How crystals of the WC type compare: lattice parameters a

Here are 11 crystals of the WC type with their lattice parameters a. None of these numbers were measured. They come from PBE calculations run in VASP 6.6.1. The mean atomic mass is not a calculated result. It follows directly from each formula.

```
crystal   a (Å)  mean atomic mass (u)
InHg     3.5726                157.70
InSb     3.3955                118.29
TiTa     2.9271                114.41
HfN      3.0928                 96.25
HfC      3.2331                 95.25
InP      3.8486                 72.90
TiNi     2.7995                 53.28
GaP      3.6536                 50.35
VC       2.8369                 31.48
AlP      3.5706                 28.98
BP       2.9983                 20.89
```

In this set, the lattice parameter a does not track the mean atomic mass. The two seem unrelated.